Crystals that contain selenium: formation energy and volume per atom

We calculated the formation energy and volume per atom of 14 crystals that contain selenium. The method was HSE06, and the program was the unnamed code.

| crystal | formation energy (eV/atom) | volume per atom (Å³) |
|---|---|---|
| Ga4GeSb2Se (I-42m) | -0.275 | 26.5 |
| As2SeO2 (I4/mmm) | -0.337 | 14.0 |
| GaAg2BSe3S (P1) | -0.393 | 21.2 |
| CdAg2GeSe2S2 (Fmm2) | -0.420 | 24.9 |
| Ga2Ag2TeSe3 (C2) | -0.526 | 26.5 |
| CdPb2SeS2 (P-3m1) | -0.579 | 25.2 |
| Zn2SeS (C2/m) | -0.591 | 17.7 |
| AlGaCu2Se2S2 (C2) | -0.784 | 20.4 |
| MgInAgSe3 (Cm) | -0.823 | 27.7 |
| LiNbSe3 (R3c) | -0.862 | 22.2 |
| LiInSeS (I2_12_12_1) | -1.041 | 24.5 |
| LiAlSe2 (I-42d) | -1.240 | 23.2 |
| Zr5Se4 (I4/m) | -1.281 | 21.9 |
| Ba2Fe2Se2OF2 (I4/mmm) | -2.381 | 19.4 |

The data give no sign of a systematic connection between volume per atom and formation energy. The 4 crystals that contain silver have a mean volume per atom of 25.1 Å³. For the others, the mean is 21.5 Å³.